The formation energy and minimum direct gap in this table belong to 6 crystals of space group I4/m and result from calculations with PBE in Quantum ESPRESSO 7.5. You do not need a calculation for the mean atomic mass, since the formula already gives it.

```
crystal    mean atomic mass (u)  formation energy (eV/atom)  minimum direct gap (eV)
Sr2BiAsO6                 55.51                     -1.8860                      2.4
Li6I3N                    43.63                     -0.9591                      2.6
B2Te5                     94.23                      0.2183                      1.2
Sr2HfSnO6                 56.84                     -2.7576                      3.9
Sr2TiSnO6                 43.78                     -2.6428                      2.8
Sc4InN5                   36.47                     -1.4569                      1.5
```

B2Te5 has the highest formation energy in the table, 0.2183 eV/atom, and Sr2HfSnO6 has the lowest, -2.7576 eV/atom. In general, a higher formation energy goes with a smaller minimum direct gap in this table. Li6I3N does not fit this tendency: its formation energy is higher than that of Sr2BiAsO6 (-0.9591 eV/atom against -1.8860 eV/atom), yet its minimum direct gap is larger, 2.6 eV against 2.4 eV. Averaged over the 3 crystals that contain oxygen, the formation energy comes to -2.4288 eV/atom. The other crystals give a mean of -0.7326 eV/atom.